# Crystals that contain cadmium: birefringence, band gap and entropy at 298 K

For 8 crystals that contain cadmium, birefringence, band gap and entropy at 298 K were calculated with PBEsol using VASP. The results are listed below.

```
crystal           birefringence, extraordinary less ordinary index  band gap (eV)  entropy at 298 K (J/(K·mol of atoms))
CdCO3 (R-3c)                                                 -0.26          2.763                                   19.6
CdTiO3 (R-3)                                                 -0.16          3.013                                   20.6
Mg2CdS3 (I-4m2)                                              -0.01          2.362                                   29.3
Zn3CdTe4 (P-43m)                                              0.00          1.005                                   42.6
ZnCd3Te4 (P-43m)                                              0.00          0.752                                   45.8
Zn3CdS4 (P-43m)                                               0.00          1.717                                   31.1
Zn3CdSe4 (P-43m)                                              0.00          0.968                                   38.0
CdCN2 (R-3m)                                                  0.73          2.268                                   21.3
```

The table shows a tendency for birefringence to be lower where band gap is larger. An exception: CdCN2 has a band gap of 2.268 eV against 0.752 eV for ZnCd3Te4, so the larger value, but a birefringence of 0.73 against 0.00, which is higher. Values of birefringence range from -0.26 for CdCO3 to 0.73 for CdCN2.